We collect here the ionisation energy and electron affinity of 10 films with (010) faces. HSE06@PBE calculations in GPAW 26.7.0 provide every value. The structures we use had previously been relaxed with a different method, r2SCAN.

```
crystal	crystal structure	film	ionisation energy (eV)	electron affinity (eV)
BaSe2(010)	C2/c	9.6 Å	4.88	3.1
HgP4(010)	P2_1/c	13.0 Å	5.18	4.2
Ga2InAs3(010)	Cmc2_1	10.6 Å	5.22	3.8
AlGa2As2P(010)	Cm	5.9 Å	5.69	4.7
AlGa4As5(010)	Cm	4.0 Å	5.72	3.4
MgSiN2(010)	Pna2_1	12.9 Å	6.37	2.1
Nb2O5(010)	Pmmn	12.9 Å	7.01	3.7
Li3Al2GaO6(010)	C2/m	8.5 Å	7.34	2.2
HfMoO5(010)	Cm	7.7 Å	8.15	4.3
ZrHfO4(010)	Pc	5.0 Å	8.36	3.1
```

In this set, the electron affinity does not follow the ionisation energy in any recognizable way. For AlGa2As2P(010) the ionisation energy is 5.69 eV and for AlGa4As5(010) it is 5.72 eV, almost the same, but the electron affinity reaches 4.7 eV and 3.4 eV respectively.